Table of maximum zone-centre phonon frequency without LO shift and basal-plane lattice thermal conductivity at 300 K for crystals of space group R3m

This table gathers calculated maximum zone-centre phonon frequency without LO shift and basal-plane lattice thermal conductivity at 300 K for 9 crystals of space group R3m. The calculations were done in UPET with PET-MAD-S 1.6.

| crystal | max. phonon at Γ, no LO shift (cm⁻¹) | basal-plane lattice thermal conductivity at 300 K (W/(m K)) |
|---|---|---|
| Al3GaInP5 | 469.6 | 44.6 |
| InSiP | 465.4 | 38.4 |
| Al5As3P2 | 458.9 | 65.0 |
| GaAlP2 | 434.7 | 56.9 |
| Al7Sb2As4P | 432.6 | 36.2 |
| CuGeAsS | 372.7 | 10.9 |
| Al2GaIn2Sb5 | 316.8 | 15.9 |
| Zn5Cd2Te7 | 200.9 | 6.9 |
| GeTe | 147.1 | 5.0 |

Al3GaInP5 has the highest maximum zone-centre phonon frequency without LO shift here, 469.6 cm⁻¹, while GeTe has the lowest maximum zone-centre phonon frequency without LO shift, 147.1 cm⁻¹. As a rule of thumb for this table, the basal-plane lattice thermal conductivity at 300 K is higher in crystals whose maximum zone-centre phonon frequency without LO shift is higher. Al3GaInP5 and Al5As3P2 go against this. Although Al3GaInP5 has the higher maximum zone-centre phonon frequency without LO shift of the two, 469.6 cm⁻¹ against 458.9 cm⁻¹, its basal-plane lattice thermal conductivity at 300 K is lower, 44.6 W/(m K) against 65.0 W/(m K). The 5 crystals that contain phosphorus have a mean maximum zone-centre phonon frequency without LO shift of 452.2 cm⁻¹, the others one of 259.4 cm⁻¹. A similar maximum zone-centre phonon frequency without LO shift does not mean a similar basal-plane lattice thermal conductivity at 300 K: InSiP has 465.4 cm⁻¹ and Al5As3P2 has 458.9 cm⁻¹, but their basal-plane lattice thermal conductivities at 300 K are 38.4 W/(m K) and 65.0 W/(m K).